## Crystals that contain nickel: density and minimum optical phonon frequency

Here you will find 20 crystals that contain nickel, each with its density and minimum optical phonon frequency. None of these values are measured. They come from SevenNet-0 calculations run in SevenNet 0.13.0.

\begin{tabular}{lrrr}
\hline
crystal & structure & density (g/cm³) & min. optical phonon at Γ (cm⁻¹) \\
\hline
TaNiSi & half-Heusler & 9.95 & 227.6 \\
VCrNi8 & P4/m & 8.70 & 135.0 \\
AlNiCuAg & F-43m & 7.86 & 133.9 \\
Co3Ni3Mo2 & P4mm & 9.59 & 129.4 \\
BeNiO2 & P3m1 & 4.48 & 129.3 \\
ZrVNiSi2 & I-4m2 & 5.77 & 126.7 \\
Ni3Pt & Cu3Au type & 12.69 & 126.5 \\
Co3NiCu2 & C2/m & 8.89 & 112.7 \\
VNiPt & Imm2 & 12.92 & 106.6 \\
Ni3IrSi4 & Pm & 7.81 & 101.2 \\
Al6CoNiRu & P3m1 & 4.47 & 79.6 \\
InNiCuPd & Pmmm & 9.79 & 78.0 \\
Al6CoNiRu4 & Cmmm & 7.22 & 75.5 \\
NiRuGe2 & P2\_1 & 9.06 & 72.7 \\
Al3CoNi3Pt & Pm & 8.69 & 72.3 \\
NiCu2Sn & Amm2 & 9.15 & 64.8 \\
Fe2Ni2PdPt3 & Cmmm & 14.13 & 43.5 \\
Ti2Ta2NbNi5 & P4/mmm & 10.03 & 40.6 \\
Ni2PtSi6 & P-3m1 & 6.26 & 30.5 \\
ScNiO3 & R-3c & 4.97 & -244.2 \\
\hline
\end{tabular}

The highest density here is that of Fe2Ni2PdPt3, 14.13 g/cm³, and the lowest is that of Al6CoNiRu, 4.47 g/cm³. Sorting by minimum optical phonon frequency does not put the crystals in any recognisable order of density. Of the crystals in the table, 5 contain platinum. Their density averages 10.94 g/cm³, while the other crystals average 7.85 g/cm³. With minimum optical phonon frequencies of 126.7 cm⁻¹ and 126.5 cm⁻¹, ZrVNiSi2 and Ni3Pt are nearly alike in this respect. Their densities, however, are 5.77 g/cm³ and 12.69 g/cm³. When a frequency in the phonon table is negative, read it as imaginary. This indicates that the crystal is not stable in the structure we computed.